### The outward shift of the neighbours, defect formation energy and maximum shift of a host atom of point defects in crystals that contain nitrogen from calculation

Each of the 12 point defects in crystals that contain nitrogen in the table has been treated with SevenNet-l3i5 in SevenNet, and the outward shift of the neighbours, defect formation energy and maximum shift of a host atom given there are the results of these calculations.

```
crystal    crystal structure                                                                         defect  mean outward shift of neighbours (Å)  defect formation energy (eV)  max. shift of a host atom (Å)
AlGa4InN6                 Cm                              In-on-Ga antisite (site 4 of 4), cell of 36 atoms                                   0.1                          1.22                          0.155
HfTi2N3                 P2/m                                     Ti vacancy (site 1 of 3), cell of 23 atoms                                   0.1                          2.78                          0.118
Ta2NbCN2                  Pm                                                   Nb vacancy, cell of 35 atoms                                   0.1                          4.47                          0.090
Hf4C3N                 Pm-3m                                                    N vacancy, cell of 31 atoms                                   0.0                          3.98                          0.049
GdInN2                  R-3m                                            Gd-on-In antisite, cell of 28 atoms                                   0.0                         −3.10                          0.048
ZrHfN2                  C2/m                            N vacancy (next to 2 Hf and 4 Zr), cell of 31 atoms                                   0.0                          3.11                          0.033
ZrHf3N4               I4/mmm                            N vacancy (next to 4 Hf and 2 Zr), cell of 31 atoms                                   0.0                          3.11                          0.044
BN                  wurtzite                                              N-on-B antisite, cell of 36 atoms                                   0.0                          4.78                          0.034
ScInN2                  R-3m                                            Sc-on-In antisite, cell of 28 atoms                                   0.0                         −4.47                          0.036
GaAlN2                  P3m1  Al-on-Ga antisite, +0.5% biaxial strain in the (0001) plane, cell of 36 atoms                                  −0.1                         −1.90                          0.056
Si2GeN4                   Cc                                      N vacancy (site 2 of 4), cell of 27 atoms                                  −0.1                          3.59                          0.373
Al2PN                    R3m                               P-on-Al antisite (4-fold site), cell of 28 atoms                                  −0.3                          1.60                          0.270
```

Ordering the crystals by outward shift of the neighbours does not bring any clear order into their values of maximum shift of a host atom. No crystal in the table exceeds the N vacancy in Si2GeN4 in maximum shift of a host atom (0.373 Å), and none falls below the N vacancy in ZrHfN2 (0.033 Å). Defect energies in this section are for neutral defects, with atoms exchanged with the pure elements.